Computed distance to the site's neighbours, maximum gap near the Fermi level and change in volume per atom for point defects in crystals that contain oxygen

Here we have 8 point defects in crystals that contain oxygen. For each one, the distance to the site's neighbours, maximum gap near the Fermi level and change in volume per atom were calculated with PBEsol in VASP 6.6.1.

| crystal | crystal structure | defect | mean distance to neighbours (Å) | max. gap near the Fermi level (eV) | change in volume (%) |
|---|---|---|---|---|---|
| Ag2CO3 | P2_1/m | Si-doped, cell of 36 atoms | 1.6197 | 0.3 | 1.3 |
| AlGaAg2O4 | P-3m1 | Si-doped, cell of 32 atoms | 1.8290 | 0.9 | −0.6 |
| SiGeN2O | P2_1 | 16.7% F | 2.0424 | 1.8 | 2.6 |
| SnSiO4 | Cmmm | Zr-doped, +2% biaxial strain in the (001) plane, cell of 24 atoms | 2.0689 | 2.2 | 0.1 |
| Y2Ge2O7 | C2/m | Hf-doped, cell of 33 atoms | 2.0769 | 3.7 | −2.1 |
| ZnO | rock salt | 12.5% N | 2.0990 | 0.5 | −0.2 |
| Mg4ZnO5 | C2/m | 25% Li | 2.1506 | 3.9 | −1.8 |
| MgO | R-3m | 4.17% F | 2.2247 | 3.5 | 2.4 |

The maximum gap near the Fermi level and the distance to the site's neighbours tend to move together. A larger maximum gap near the Fermi level usually comes with a larger distance to the site's neighbours. There can be exceptions. Compare SiGeN2O with 16.7% F with ZnO with 12.5% N. The maximum gap near the Fermi level is 1.8 eV for SiGeN2O with 16.7% F and 0.5 eV for ZnO with 12.5% N. The distance to the site's neighbours is 2.0424 Å for SiGeN2O with 16.7% F and 2.0990 Å for ZnO with 12.5% N. So here the trend breaks, since the distance to the site's neighbours of SiGeN2O with 16.7% F is smaller.